### Computed density, maximum zone-centre phonon frequency without LO shift and shear modulus of selected crystals of space group C222

Using the unnamed code with PBEsol, the density, maximum zone-centre phonon frequency without LO shift and shear modulus of 11 crystals of space group C222 were calculated, and they are listed in the following table.

| crystal | density (g/cm³) | max. phonon at Γ, no LO shift (cm⁻¹) | shear modulus (GPa) |
|---|---|---|---|
| Al5InP6 | 2.85 | 442.29 | 43 |
| Hf2TiO6 | 4.06 | 954.29 | 9 |
| TiV2Si6 | 4.56 | 425.82 | 148 |
| Ti2VSi4Ge2 | 5.37 | 391.41 | 129 |
| Nb2VSi6 | 5.42 | 423.75 | 148 |
| AlGa2In3Sb6 | 5.43 | 296.37 | 24 |
| Ti2NbSi4Ge2 | 5.66 | 398.82 | 130 |
| Ti2TaSi4Ge2 | 6.80 | 403.10 | 132 |
| TiTa2Si6 | 7.55 | 417.04 | 146 |
| TaNb2Ge6 | 9.34 | 266.06 | 118 |
| TaW2Ge6 | 11.94 | 259.97 | 116 |

The density of TaW2Ge6, 11.94 g/cm³, is the highest value in the table, and that of Al5InP6, 2.85 g/cm³, is the lowest. The maximum zone-centre phonon frequency without LO shift and the density tend to move in opposite directions: a higher maximum zone-centre phonon frequency without LO shift usually goes with a lower density.

TiTa2Si6 and Ti2VSi4Ge2 break the pattern. The maximum zone-centre phonon frequency without LO shift is 417.04 cm⁻¹ for TiTa2Si6 and 391.41 cm⁻¹ for Ti2VSi4Ge2, yet the density of TiTa2Si6, 7.55 g/cm³, is higher than the 5.37 g/cm³ of Ti2VSi4Ge2. The series Ti2VSi4Ge2 5.37 g/cm³, Ti2NbSi4Ge2 5.66 g/cm³, Ti2TaSi4Ge2 6.80 g/cm³ differs in only one element, taken further down the same group each time, and the density increases throughout. The 4 crystals that contain tantalum have a mean density of 8.91 g/cm³, while the others have one of 4.76 g/cm³. The results say nothing about whether each crystal can be made. Some of them have been described only on paper.